### Calculated work function, mean nearest-neighbour distance and density of states near the Fermi level for films with (0001) faces

This table gives calculated work function, mean nearest-neighbour distance and density of states near the Fermi level for 11 films with (0001) faces. All values come from PBEsol calculations that we run in the unnamed plane-wave code.

| crystal | crystal structure | film | work function (eV) | mean nearest-neighbour distance (Å) | DOS within 0.2 eV of the Fermi level (states/eV per atom) |
|---|---|---|---|---|---|
| Ga3Pt2(0001) | P-3m1 | 21.0 Å | 4.49 | 2.54 | 0.223 |
| HfNi3(0001) | R-3m | 19.0 Å | 4.64 | 2.51 | 0.249 |
| Ag(0001) | P6_3/mmc | 16.5 Å | 4.55 | 2.85 | 0.293 |
| Mg3Cd3Sn2(0001) | – | 10 Å, Cd at the surface | 4.00 | 3.11 | 0.382 |
| Al2Sn(0001) | P6_222 | 13.0 Å | 4.03 | 2.87 | 0.471 |
| Cu3Sn(0001) | P6_3/mmc | 4.3 Å | 4.49 | 2.58 | 0.509 |
| HfSn2(0001) | – | 13 Å, Sn at the surface | 4.06 | 2.95 | 0.566 |
| Cu2Sn3(0001) | P6_3/mmc | 6.3 Å | 4.08 | 2.64 | 0.603 |
| Hf5In4Sn6(0001) | – | 13 Å, In at the surface | 3.90 | 2.94 | 0.622 |
| Fe3Ru2(0001) | – | 10 Å, Ru at the surface | 5.34 | 2.40 | 1.226 |
| Lu3Hf2(0001) | – | 13 Å, Hf at the surface | 4.15 | 3.16 | 1.977 |

- Most crystals follow one pattern here: the larger the mean nearest-neighbour distance, the smaller the work function.
- Lu3Hf2(0001) does not follow this trend. Its mean nearest-neighbour distance is larger than that of Al2Sn(0001) (3.16 Å against 2.87 Å), but its work function is larger (4.15 eV against 4.03 eV).
- The largest mean nearest-neighbour distance we find is that of Lu3Hf2(0001), 3.16 Å, and the smallest mean nearest-neighbour distance is that of Fe3Ru2(0001), 2.40 Å.